**Calculated elastic constant C13, elastic constant C44, density of states near the Fermi level and shear modulus of crystals of space group P4/mmm that contain phosphorus**

Set out below are the elastic constant C13, elastic constant C44, density of states near the Fermi level and shear modulus of 8 crystals of space group P4/mmm that contain phosphorus. Every value was calculated with VASP, using r2SCAN.

| crystal | C13 (GPa) | C44 (GPa) | DOS within 0.2 eV of the Fermi level (states/eV per atom) | shear modulus (GPa) |
|---|---|---|---|---|
| BaSbPO2 | 25.8 | 41.06 | 0.45 | 58.8 |
| CuPbPF | 34.5 | 19.20 | 0.19 | 32.1 |
| CuSnPF | 40.1 | 23.20 | 0.13 | 42.1 |
| BaTaPO2 | 46.9 | 63.51 | 0.16 | 86.4 |
| BaNbPO2 | 48.5 | 55.40 | 0.22 | 75.7 |
| CuGePF | 54.5 | 33.45 | 0.14 | 52.3 |
| Zr2PC | 64.2 | 93.22 | 0.30 | 119.0 |
| GaPd5P | 130.0 | 66.57 | 0.13 | 69.2 |

At 119.0 GPa, the shear modulus of Zr2PC is the highest in the table, whereas that of CuPbPF, at 32.1 GPa, is the lowest. The elastic constant C44 and the shear modulus broadly rise together: where the one is higher, the other is usually higher as well. The tendency does not hold for GaPd5P and BaTaPO2. Although the elastic constant C44 of GaPd5P is higher (66.57 GPa as against 63.51 GPa), its shear modulus of 69.2 GPa is lower than the 86.4 GPa of BaTaPO2. Those crystals that contain fluorine, 3 in number, average 42.2 GPa in shear modulus, whereas the rest average 81.8 GPa.